Using UPET with PET-OMat-S, I calculated the maximum zone-centre phonon frequency without LO shift and mean nearest-neighbour distance of 11 crystals of space group R32, as listed below.

| crystal | max. phonon at Γ, no LO shift (cm⁻¹) | mean nearest-neighbour distance (Å) |
|---|---|---|
| LiPC2O6 | 1344.68 | 1.4741 |
| LaAl2FeO6 | 737.06 | 1.9666 |
| Mn3Au3O8 | 570.88 | 2.0103 |
| LaTi2PbO6 | 658.49 | 2.1100 |
| V2Al3As3 | 380.53 | 2.5731 |
| Cr3Mo3Pb2 | 215.66 | 2.6063 |
| V2Ga3As3 | 263.58 | 2.6150 |
| V2In3As3 | 212.57 | 2.6836 |
| Ba3SrSi8 | 348.08 | 2.7516 |
| Zr3Te2S | 242.00 | 2.8180 |
| Zr3Nb2Al | 295.44 | 3.0187 |

In terms of mean nearest-neighbour distance, Zr3Nb2Al was at the top with 3.0187 Å and LiPC2O6 at the bottom with 1.4741 Å. The mean nearest-neighbour distance and the maximum zone-centre phonon frequency without LO shift tended to move in opposite directions: where the mean nearest-neighbour distance was larger, the maximum zone-centre phonon frequency without LO shift was mostly lower. Ba3SrSi8 and Cr3Mo3Pb2 did not fit this. The mean nearest-neighbour distance of Ba3SrSi8 was larger (2.7516 Å against 2.6063 Å), but its maximum zone-centre phonon frequency without LO shift was higher, 348.08 cm⁻¹ against 215.66 cm⁻¹. I found a further exception in Zr3Nb2Al compared with V2In3As3. The mean nearest-neighbour distance of Zr3Nb2Al was larger (3.0187 Å vs. 2.6836 Å), but the maximum zone-centre phonon frequency without LO shift of Zr3Nb2Al was higher (295.44 cm⁻¹ vs. 212.57 cm⁻¹). With only one element replaced by the next one down its group, the mean nearest-neighbour distance went up each time (V2Al3As3 2.5731 Å, V2Ga3As3 2.6150 Å, V2In3As3 2.6836 Å).